## Crystals of two elements: formation energy, density and transverse speed of sound

This section treats 10 crystals of two elements. The table gives their formation energy, density and transverse speed of sound, each computed with optB88-vdW in SIESTA.

```
crystal              formation energy (eV/atom)  density (g/cm³)  transverse speed of sound (km/s)
NaCu2 (cubic Laves)                      0.0433              5.4                               2.6
Al3Co (Cu3Au type)                      −0.2030              4.2                               3.6
Cu2O (Pn-3m)                            −0.4907              6.0                               0.8
TiPd3 (Cu3Au type)                      −0.6507             10.1                               2.9
GaN (zinc blende)                       −0.7522              5.9                               4.0
CdS (wurtzite)                          −0.8045              4.6                               1.8
IrO2 (I4_1/amd)                         −0.8222             10.1                               2.7
TiPt3 (Cu3Au type)                      −0.8764             17.0                               2.5
IrO2 (Pa-3)                             −1.1238             12.5                               3.4
SrO (zinc blende)                       −3.0039              3.9                               1.7
```

The data reveal no systematic link between the transverse speed of sound and the formation energy.